### Fermi velocity and density of states near the Fermi level in crystals that contain nickel

FLEUR calculations with WC provided the Fermi velocity and density of states near the Fermi level of the 8 crystals that contain nickel in the table. Before these calculations, the structures had been relaxed with PBE. Unlike the other columns, the mean atomic mass is obtained directly from the formula and not from the calculations.

| crystal | structure | mean Fermi velocity (×10⁵ m/s) | DOS within 0.2 eV of the Fermi level (states/eV per atom) | mean atomic mass (u) |
|---|---|---|---|---|
| CoNiPdPt | P4mm | 3.2 | 1.175 | 104.8 |
| NiRu2Mo | P-6m2 | 2.9 | 1.407 | 89.2 |
| VNi2 | I4/mmm | 2.4 | 0.759 | 56.1 |
| NiSi | Pmmn | 5.7 | 0.290 | 43.4 |
| NiRuBi2 | P-3m1 | 4.9 | 0.717 | 144.4 |
| CrFeNiPt | P4mm | 2.7 | 0.982 | 90.4 |
| MnCoNiPt | P4mm | 2.0 | 1.449 | 91.9 |
| Co2NiRu | P4/mmm | 2.5 | 1.425 | 69.4 |

Where the Fermi velocity is higher, the density of states near the Fermi level is mostly lower. Although NiRu2Mo has a higher Fermi velocity than VNi2 (2.9 ×10⁵ m/s and 2.4 ×10⁵ m/s), its density of states near the Fermi level of 1.407 states/eV per atom is higher than the 0.759 states/eV per atom of VNi2. The 3 crystals in the table that contain cobalt differ in mean Fermi velocity from the others: 2.6 ×10⁵ m/s compared with 3.7 ×10⁵ m/s. The Fermi velocity is highest for NiSi, at 5.7 ×10⁵ m/s, and lowest for MnCoNiPt, at 2.0 ×10⁵ m/s.